## Results for elemental crystals: Debye temperature, volume per atom and elastic constant C44

This table collects the Debye temperature, volume per atom and elastic constant C44 of 10 elemental crystals. Each value was calculated in CP2K with PBE.

```
crystal       elastic Debye temperature (K)  volume per atom (Å³)  C44 (GPa)
C (P6_3/mmc)                           2229                   5.7        465
C (diamond)                            2223                   5.7        563
Tc (fcc)                                478                  14.7        170
Re (hcp)                                395                  14.8        163
Sc (fcc)                                306                  24.7         30
Zr (fcc)                                264                  23.2         49
Y (hcp)                                 247                  33.0         25
Hf (hcp)                                246                  22.6         57
Hf (fcc)                                225                  22.6         68
Au (hcp)                                153                  17.9         20
```

Crystals with a higher elastic constant C44 tend to have a smaller volume per atom. One counterexample is Zr, whose elastic constant C44 of 49 GPa is higher than that of Au (20 GPa). Its volume per atom of 23.2 Å³ is nevertheless larger than the 17.9 Å³ found for Au. With 563 GPa, the elastic constant C44 of C (diamond) is the highest in the table. That of Au, 20 GPa, is the lowest.